Longitudinal speed of sound, Debye temperature and mean nearest-neighbour distance of crystals of space group Pmm2

This table gathers calculated longitudinal speed of sound, Debye temperature and mean nearest-neighbour distance for 12 crystals of space group Pmm2. The calculations were done in VASP with PBEsol. Note for the mean atomic mass: it comes from the formula alone, not from the calculations.

| crystal | longitudinal speed of sound (km/s) | elastic Debye temperature (K) | mean nearest-neighbour distance (Å) | mean atomic mass (u) |
|---|---|---|---|---|
| Ga4SbAs3 | 4.59 | 304.72 | 2.475 | 78.18 |
| NiRuWMo | 5.76 | 401.22 | 2.637 | 109.89 |
| CoNi2Cu | 5.96 | 472.81 | 2.427 | 59.97 |
| AlGaIn2Bi2As2 | 3.53 | 201.88 | 2.611 | 111.77 |
| In4Sb3P | 3.74 | 211.86 | 2.690 | 106.94 |
| Ta2NbVC4 | 7.57 | 681.58 | 2.166 | 69.22 |
| CuPtMo2 | 5.33 | 343.37 | 2.662 | 112.63 |
| YSc2InN4 | 7.77 | 656.27 | 2.260 | 43.71 |
| Al8BiAs7 | 5.32 | 343.08 | 2.474 | 59.33 |
| Re3Mo | 5.35 | 352.70 | 2.749 | 163.65 |
| ScAgTeS | 4.04 | 270.79 | 2.549 | 78.12 |
| TaMoN2 | 7.19 | 617.48 | 2.186 | 76.23 |

On the whole, the Debye temperature goes up with the longitudinal speed of sound: where the longitudinal speed of sound is higher, the Debye temperature tends to be higher too. YSc2InN4 and Ta2NbVC4 go against this. Although YSc2InN4 has the higher longitudinal speed of sound of the two, 7.77 km/s against 7.57 km/s, its Debye temperature is lower, 656.27 K against 681.58 K. Ta2NbVC4 has the highest Debye temperature here, 681.58 K, while AlGaIn2Bi2As2 has the lowest Debye temperature, 201.88 K.